## Results for crystals that contain titanium: density and volume per atom

The table gives density and volume per atom for 12 crystals that contain titanium, calculated with MACE-MPA-0 in MACE 0.3.16. Mean atomic mass is taken from the formula rather than calculated.

| crystal | structure | density (g/cm³) | mean atomic mass (u) | volume per atom (Å³) |
|---|---|---|---|---|
| Ba2Ti3PbO9 | P4/mmm | 6.586 | 51.30 | 12.9 |
| TiSi2 | P6_222 | 4.138 | 34.68 | 13.9 |
| TiNbPb2O6 | Pmm2 | 7.902 | 65.12 | 13.7 |
| Ti3Au | Cu3Au type | 8.403 | 85.14 | 16.8 |
| TiMo3C4 | P-6m2 | 7.632 | 47.97 | 10.4 |
| ZrTi3O8 | C222 | 3.984 | 30.23 | 12.6 |
| TiTaMo2 | Cmm2 | 10.535 | 105.18 | 16.6 |
| LaTi2BiO6 | Pmm2 | 6.167 | 53.96 | 14.5 |
| Ti2Co3Si3Ge | Amm2 | 6.035 | 47.71 | 13.1 |
| ZrHf2TiO8 | P1 | 7.441 | 52.01 | 11.6 |
| TiAl2Ni | I4/mmm | 4.840 | 40.13 | 13.8 |
| Ti2NiS4 | C2/m | 4.144 | 40.38 | 16.2 |

The mean atomic mass and the density broadly rise together in this table. LaTi2BiO6 and TiMo3C4 are an exception. The mean atomic mass of LaTi2BiO6, 53.96 u, exceeds that of TiMo3C4, 47.97 u, yet the density of LaTi2BiO6 is lower: 6.167 g/cm³ against 7.632 g/cm³. Volume per atom explains it. For LaTi2BiO6 it is 14.5 Å³, for TiMo3C4 only 10.4 Å³. Since density is mean atomic mass divided by this volume, LaTi2BiO6 ends up less dense even with its heavier atoms. TiTaMo2 has the highest density in the table, at 10.535 g/cm³, and ZrTi3O8 the lowest, at 3.984 g/cm³.